For 8 films with (110) faces, the maximum atomic spin moment, density of states near the Fermi level, work function and mean nearest-neighbour distance were determined by calculation. The method was PBEsol and the code was GPAW 26.7.0.

```json
[
  {"crystal": "MnZn(110)", "crystal structure": "CsCl type", "film": "10.4 Å", "max. spin moment of an atom (μB)": 3.26, "DOS within 0.2 eV of the Fermi level (states/eV per atom)": 0.8, "work function (eV)": 4.8, "mean nearest-neighbour distance (Å)": 2.5412},
  {"crystal": "Mn3Ge(110)", "crystal structure": "Fm-3m", "film": "8.0 Å", "max. spin moment of an atom (μB)": 2.09, "DOS within 0.2 eV of the Fermi level (states/eV per atom)": 1.1, "work function (eV)": 4.7, "mean nearest-neighbour distance (Å)": 2.4215},
  {"crystal": "AlFeCo2(110)", "crystal structure": "Heusler", "film": "4.0 Å", "max. spin moment of an atom (μB)": 2.60, "DOS within 0.2 eV of the Fermi level (states/eV per atom)": 1.1, "work function (eV)": 4.8, "mean nearest-neighbour distance (Å)": 2.3571},
  {"crystal": "Mn2AuIr(110)", "crystal structure": "P4/mmm", "film": "5.9 Å", "max. spin moment of an atom (μB)": 3.79, "DOS within 0.2 eV of the Fermi level (states/eV per atom)": 1.1, "work function (eV)": 4.8, "mean nearest-neighbour distance (Å)": 2.6316},
  {"crystal": "FeCo2Ge(110)", "crystal structure": "Heusler", "film": "4.0 Å", "max. spin moment of an atom (μB)": 2.81, "DOS within 0.2 eV of the Fermi level (states/eV per atom)": 0.9, "work function (eV)": 4.7, "mean nearest-neighbour distance (Å)": 2.3670},
  {"crystal": "Ni(110)", "crystal structure": "fcc", "film": "11.0 Å", "max. spin moment of an atom (μB)": 0.78, "DOS within 0.2 eV of the Fermi level (states/eV per atom)": 1.8, "work function (eV)": 4.7, "mean nearest-neighbour distance (Å)": 2.3975},
  {"crystal": "FeCo(110)", "crystal structure": "–", "film": "10 Å, Fe at the surface", "max. spin moment of an atom (μB)": 2.83, "DOS within 0.2 eV of the Fermi level (states/eV per atom)": 0.7, "work function (eV)": 5.0, "mean nearest-neighbour distance (Å)": 2.3925},
  {"crystal": "TiFeSb(110)", "crystal structure": "half-Heusler", "film": "8.3 Å", "max. spin moment of an atom (μB)": 1.65, "DOS within 0.2 eV of the Fermi level (states/eV per atom)": 0.8, "work function (eV)": 4.2, "mean nearest-neighbour distance (Å)": 2.4158}
]
```

A larger maximum atomic spin moment is, for the most part, accompanied by a larger work function. Comparing Mn2AuIr(110) with FeCo(110) illustrates a departure from the trend. With a maximum atomic spin moment of 3.79 μB against 2.83 μB, Mn2AuIr(110) might be expected to follow the pattern, yet its work function of 4.8 eV is smaller than the 5.0 eV found for FeCo(110). Mn2AuIr(110) shows the largest maximum atomic spin moment of the set (3.79 μB). At the other end lies Ni(110), with 0.78 μB.